We calculate the minimum optical phonon frequency and lattice parameter c of 14 crystals of space group Cm that contain arsenic with r2SCAN in the unnamed code and collect the values in the table below.

| crystal | min. optical phonon at Γ (cm⁻¹) | c (Å) |
|---|---|---|
| AlGaIn2Sb3As | 41 | 7.63 |
| In6SbAsP4 | 48 | 7.40 |
| AlGa3Bi2As2 | 37 | 7.38 |
| AlGa3Sb2As2 | 54 | 7.24 |
| AlGaIn2As4 | 48 | 7.23 |
| Al4SbAsP2 | 74 | 6.98 |
| Ga4SbAsP2 | 58 | 6.95 |
| Al6SbAsP4 | 86 | 6.88 |
| Ga3BAs3N | 67 | 6.43 |
| Tl3AsSe2S | 18 | 6.25 |
| AlIn2BiAs2 | 37 | 6.18 |
| AlIn2SbAs2 | 49 | 6.10 |
| Al2In3SbAs4 | 49 | 6.03 |
| AlGaInAs3 | 67 | 5.82 |

Tl3AsSe2S shows the lowest minimum optical phonon frequency, 18 cm⁻¹, and Al6SbAsP4 the highest, 86 cm⁻¹. Sorting by the minimum optical phonon frequency leaves the lattice parameter c without any clear pattern. The 4 crystals that contain phosphorus have a mean minimum optical phonon frequency of 66 cm⁻¹, the others one of 47 cm⁻¹.